Below we give the band gaps for 10 crystals of two elements, as calculated with TASK in GPAW 26.7.0. A preceding relaxation with PBEsol provides the crystal structures used here. We obtain the mean atomic mass from the chemical formula, not from the calculations.

| crystal | structure | band gap (eV) | mean atomic mass (u) |
|---|---|---|---|
| ZnTe | wurtzite | 2.71 | 96.49 |
| AlAs | zinc blende | 2.45 | 50.95 |
| Mg3As2 | P-3m1 | 2.25 | 44.55 |
| Si7Sn | R3 | 0.15 | 39.41 |
| Fe2Si3 | P-4c2 | 0.41 | 39.19 |
| K2S | antifluorite | 5.14 | 36.75 |
| KF | rock salt | 10.07 | 29.05 |
| Li3As | P6_3/mmc | 1.73 | 23.94 |
| LiF | rock salt | 12.90 | 12.97 |
| Li3N | P6/mmm | 1.87 | 8.71 |

No systematic connection between band gap and mean atomic mass appears in these data. The band gap ranges from 0.15 eV for Si7Sn to 12.90 eV for LiF.